Table of electron affinity, ionisation energy and minimum direct gap for films that contain germanium

The following 10 films that contain germanium were calculated with LDA. The program was CP2K. The table shows their electron affinity, ionisation energy and minimum direct gap. The geometries were not relaxed with the same method. They had been relaxed with PBEsol in advance.

| crystal | crystal structure | film | electron affinity (eV) | ionisation energy (eV) | minimum direct gap (eV) |
|---|---|---|---|---|---|
| ZnGeN2(11-20) | R3m | 9.5 Å | 5.38 | 5.68 | 0.314 |
| Si5Ge4C(11-20) | R3m | 3.8 Å | 4.51 | 5.12 | 0.700 |
| Ge3TeSeS(010) | Cm | 7.9 Å | 4.21 | 4.97 | 0.914 |
| Si3Ge2Sn(11-20) | P3m1 | 4.0 Å, H-capped | 2.82 | 4.93 | 2.108 |
| Ge3SnTe2Se2(010) | Cm | 4.1 Å | 4.12 | 4.91 | 0.835 |
| SiGe(11-20) | R-3m | 3.9 Å, H-capped | 2.71 | 4.86 | 2.148 |
| GeSn2Te2Se(11-20) | P3m1 | 8.5 Å | 4.27 | 4.85 | 0.715 |
| SiGe3(11-20) | P3m1 | 5.9 Å, H-capped | 2.79 | 4.77 | 2.385 |
| Si4GeSn(010) | Imm2 | 8.0 Å, H-capped | 3.54 | 4.44 | 0.901 |
| Hg5Ge3Pb2S5(11-20) | – | 9 Å, Pb at the surface | 3.90 | 4.42 | 0.867 |

An inverse trend is visible. Crystals with a larger electron affinity mostly show a smaller minimum direct gap. Ge3TeSeS(010) is an exception. Its electron affinity is larger than that of Hg5Ge3Pb2S5(11-20) (4.21 eV against 3.90 eV). Yet its minimum direct gap, 0.914 eV, is larger than that of Hg5Ge3Pb2S5(11-20), 0.867 eV.

The minimum direct gap spans a range from 0.314 eV for ZnGeN2(11-20) to 2.385 eV for SiGe3(11-20). We may divide the table into two groups. The 5 crystals that contain silicon have a mean minimum direct gap of 1.648 eV. The others have one of 0.729 eV.